Films with (11-20) faces: electron affinity and minimum direct gap

The table below lists the electron affinity and minimum direct gap of 10 films with (11-20) faces, all calculated with HSE06@PBE in GPAW. All structures used here had first been relaxed with PBEsol.

| crystal | crystal structure | film | electron affinity (eV) | minimum direct gap (eV) |
|---|---|---|---|---|
| Cs2HF(11-20) | R-3m | 6.5 Å | 0.72 | 3.139 |
| AlN(11-20) | wurtzite | 9.4 Å | 2.47 | 4.301 |
| AlB3N4(11-20) | P3m1 | 5.4 Å | 2.63 | 3.892 |
| CdPbSeS(11-20) | R3m | 8.0 Å | 3.17 | 2.606 |
| ZnTe(11-20) | wurtzite | 6.4 Å | 3.25 | 3.077 |
| B2PN(11-20) | P3m1 | 8.6 Å | 3.38 | 1.646 |
| GaAlN2(11-20) | P3m1 | 4.7 Å | 3.51 | 2.823 |
| ZnSiN2(11-20) | R3m | 6.1 Å | 3.81 | 2.856 |
| GaBN2(11-20) | R3m | 4.3 Å | 3.85 | 2.071 |
| GaInP2(11-20) | R3m | 6.0 Å | 4.59 | 1.327 |

As a rule of thumb for this table, the electron affinity is smaller in crystals whose minimum direct gap is larger. The tendency does not hold everywhere. Compare ZnSiN2(11-20) and CdPbSeS(11-20): the minimum direct gap is 2.856 eV for ZnSiN2(11-20) and 2.606 eV for CdPbSeS(11-20), while the electron affinity is 3.81 eV for ZnSiN2(11-20) and 3.17 eV for CdPbSeS(11-20), so the electron affinity of ZnSiN2(11-20) is larger.

The mean electron affinity is 3.98 eV for the 3 crystals that contain gallium and 2.78 eV for those that do not. The electron affinity spans from 0.72 eV for Cs2HF(11-20) to 4.59 eV for GaInP2(11-20).